### Table of c-axis thermal expansion coefficient at 300 K and transverse speed of sound for crystals that contain lithium

Calculations with PBEsol in VASP 6.6.1 supply the c-axis thermal expansion coefficient at 300 K and transverse speed of sound of the 11 crystals that contain lithium shown below. It should be understood that the mean atomic mass follows from the formula and is not a calculated result.

\begin{tabular}{lrrr}
\hline
crystal & c-axis thermal expansion coefficient at 300 K (×10⁻⁶/K) & mean atomic mass (u) & transverse speed of sound (km/s) \\
\hline
Li3N (P6\_3/mmc) & 21.2 & 9 & 5.3 \\
NaLiS (P4/nmm) & 17.4 & 21 & 3.5 \\
LiO (P6\_3/mmc) & 21.1 & 11 & 4.7 \\
LiTaO3 (P6\_322) & 7.7 & 47 & 3.9 \\
LiNbS2 (P6\_3/mmc) & 20.5 & 41 & 3.8 \\
Li3Ga2 (R-3m) & 31.0 & 32 & 3.2 \\
Li3As (P6\_3/mmc) & 16.4 & 24 & 3.5 \\
NaLi5Sb2 (P3m1) & 23.1 & 38 & 2.6 \\
NaLiSe (P4/nmm) & 19.1 & 36 & 2.6 \\
Li3P (P6\_3/mmc) & 16.4 & 13 & 4.9 \\
BaLiAs (P-6m2) & 18.5 & 73 & 2.3 \\
\hline
\end{tabular}

The highest transverse speed of sound in the table belongs to Li3N (5.3 km/s). The lowest is that of BaLiAs (2.3 km/s). The mean atomic mass generally decreases as the transverse speed of sound increases. Where the transverse speed of sound is higher, the mean atomic mass is for the most part lower. The tendency does not hold for LiTaO3 and Li3Ga2. With a transverse speed of sound of 3.9 km/s, LiTaO3 lies above Li3Ga2 at 3.2 km/s, yet the mean atomic mass of LiTaO3 is higher, with 47 u against 32 u. Down one group of the periodic table, with all other elements unchanged, the transverse speed of sound falls steadily: Li3N 5.3 km/s, Li3P 4.9 km/s, Li3As 3.5 km/s. A mean transverse speed of sound of 2.9 km/s is found for the 3 crystals that contain sodium, and one of 4.0 km/s for all other crystals in the table.